For 7 crystals of space group Cc that contain antimony, the lattice parameter c, band gap and mean nearest-neighbour distance were calculated with PBEsol, using GPAW 26.7.0, and the results are collected in the following table.

| crystal | c (Å) | band gap (eV) | mean nearest-neighbour distance (Å) |
|---|---|---|---|
| BiSbTe3 | 7.7457 | 0.00 | 2.9305 |
| Mg2In4SbAs | 9.4580 | 0.00 | 2.8156 |
| BiSbSe3 | 7.2522 | 0.23 | 2.7115 |
| Ga4BiSb3 | 8.3704 | 0.00 | 2.6546 |
| AlGa2Sb3 | 7.5043 | 0.53 | 2.6485 |
| BiSbS3 | 6.9715 | 0.46 | 2.5545 |
| Ga3SbAs2 | 7.9108 | 0.19 | 2.4890 |

A larger band gap is, for the most part, accompanied by a smaller lattice parameter c. AlGa2Sb3 departs from this tendency. Its band gap is larger than that of BiSbSe3 (0.53 eV against 0.23 eV), yet its lattice parameter c is larger (7.5043 Å against 7.2522 Å). The series BiSbS3 6.9715 Å, BiSbSe3 7.2522 Å, BiSbTe3 7.7457 Å, in which one element descends its group, shows a lattice parameter c that increases throughout. The band gaps reported here were obtained with PBEsol, which usually gives values smaller than measured ones.